I ran HSE06 calculations in VASP for 8 crystals of space group P-4m2, and the table collects the resulting band gap, lattice parameter a and longitudinal speed of sound. No calculation lies behind the mean atomic mass. The formula fixes it.

```
crystal     mean atomic mass (u)  band gap (eV)  a (Å)  longitudinal speed of sound (km/s)
Nb2Co2SiGe                 67.40          1.671  3.960                                 7.0
MgCdSe2                    73.66          2.453  4.284                                 4.0
B2SbAs                     54.58          1.157  3.536                                 6.9
Mg2SeS                     39.91          3.837  4.103                                 5.3
B2PN                       16.65          1.310  2.884                                13.1
MgCdS2                     50.21          3.162  4.091                                 5.0
AlAgTe2                    97.51          1.447  4.318                                 3.6
MgCdTe2                    97.98          2.302  4.610                                 3.5
```

Of all the crystals in the table, B2PN has the highest longitudinal speed of sound, 13.1 km/s. The lowest longitudinal speed of sound, 3.5 km/s, belongs to MgCdTe2. As a rule of thumb, the longitudinal speed of sound and the lattice parameter a pull in opposite directions here: where the longitudinal speed of sound is higher, the lattice parameter a tends to be smaller. The tendency does not hold for Nb2Co2SiGe compared with B2SbAs. Although the longitudinal speed of sound of Nb2Co2SiGe is higher (7.0 km/s against 6.9 km/s), its lattice parameter a, 3.960 Å, is larger than the 3.536 Å of B2SbAs. On average, the longitudinal speed of sound is 4.5 km/s for the 4 crystals that contain magnesium and 7.7 km/s for the rest. In the series MgCdS2 5.0 km/s, MgCdSe2 4.0 km/s, MgCdTe2 3.5 km/s, one element is replaced by its heavier neighbour in the same group each time, and the longitudinal speed of sound goes down each time.